The 15 crystals that contain strontium in the following table are characterised by their bulk modulus and elastic constant C13, each value being the result of a calculation with MACE-MPA-0 in MACE.

```
crystal     structure  bulk modulus (GPa)  C13 (GPa)
SrPBr            I4mm                16.1          0
Cs5Sr2As3      I4/mmm                17.4          9
Na5Sr2As3      I4/mmm                25.9         17
Sr5Se4O        I4/mmm                46.6         20
K2SrSb2O7      I4/mmm                62.6         24
SrIn2SbP       P6_3mc                39.1         30
BaSrTaSnO6     P4/mmm                95.7         41
SrCdSn2O6          R3               115.2         66
Sr2HfPbO6      P4/mmm               137.2         71
Sr2LaRuO6         R-3               115.1         74
Sr2ZrHfO6        P4/m               149.4         93
BaSr2Hf3O9      P-3m1               162.1        104
Sr2HfTiO6        P4/m               162.6        105
Ba2SrRu3O9     P4/mmm               162.5        131
BaSrRu2O6      P4/mmm               164.6        132
```

Of the crystals listed, BaSrRu2O6 has the highest elastic constant C13, 132 GPa, and SrPBr the lowest, at 0 GPa. Comparing the bulk modulus with the elastic constant C13, one finds that the two mostly rise together, a higher bulk modulus going with a higher elastic constant C13 in most of the table. The tendency does not hold everywhere. Compared with SrIn2SbP, Sr5Se4O has the higher bulk modulus (46.6 GPa against 39.1 GPa) but an elastic constant C13 that is lower, 20 GPa against 30 GPa. A mean elastic constant C13 of 78 GPa is found for the 11 crystals that contain oxygen, and of 14 GPa for the rest. Whether all of these crystals can be made is not something these calculations can tell, and several of them are known only on paper.